For 12 point defects in crystals that contain molybdenum, the distance to the site's neighbours, substitution energy and change in volume per atom were computed with PBE+D3(BJ) using GPAW, and the results are collected in the following table.

\begin{tabular}{lrrrrr}
\hline
crystal & crystal structure & defect & mean distance to neighbours (Å) & substitution energy (eV) & change in volume (\%) \\
\hline
Mo4Se3S5 & P3m1 & Bi-doped, cell of 36 atoms & 2.884 & 5.3 & 1.20 \\
Mo4TeSe3S4 & P3m1 & Bi-doped, cell of 36 atoms & 2.911 & 4.5 & 2.81 \\
TiMoSe2S2 & P-6m2 & Sb-doped, cell of 24 atoms & 2.587 & 4.2 & 3.06 \\
MoS2 & P6\_3/mmc & Bi-doped, +3.6\% biaxial strain in the (0001) plane, cell of 24 atoms & 2.857 & 2.3 & 2.18 \\
WMoS4 & P-6m2 & As-doped, cell of 24 atoms & 2.533 & 2.2 & -0.26 \\
WMoSeS3 & P3m1 & Bi-doped, cell of 36 atoms & 2.893 & 2.0 & 1.15 \\
VMoS4 & P-6m2 & As-doped, cell of 24 atoms & 2.543 & 1.9 & -0.64 \\
W2Mo2Se7S & Pm & P-doped, cell of 24 atoms & 2.402 & 1.2 & -1.51 \\
WMoSe3S & P3m1 & P-doped, cell of 24 atoms & 2.429 & 1.1 & -1.42 \\
TaMoTeSe3 & P3m1 & Bi-doped, cell of 24 atoms & 3.041 & 0.5 & -0.72 \\
TaMoSe2S2 & P3m1 & Nb-doped, cell of 24 atoms & 2.512 & -0.1 & 0.93 \\
WMoTe2S2 & P-6m2 & Nb-doped, cell of 24 atoms & 2.469 & -1.4 & 0.09 \\
\hline
\end{tabular}

The substitution energies roughly follow the changes in volume per atom, with the higher substitution energies found mostly among the crystals of larger change in volume per atom. This does not hold for Nb-doped WMoTe2S2 compared with P-doped W2Mo2Se7S. With a larger change in volume per atom, 0.09 % versus -1.51 %, Nb-doped WMoTe2S2 nonetheless has a lower substitution energy, -1.4 eV versus 1.2 eV. The substitution energies range from -1.4 eV for Nb-doped WMoTe2S2 to 5.3 eV for Bi-doped Mo4Se3S5. All defects are taken as neutral. Their energies are given for exchange of atoms with the pure elements.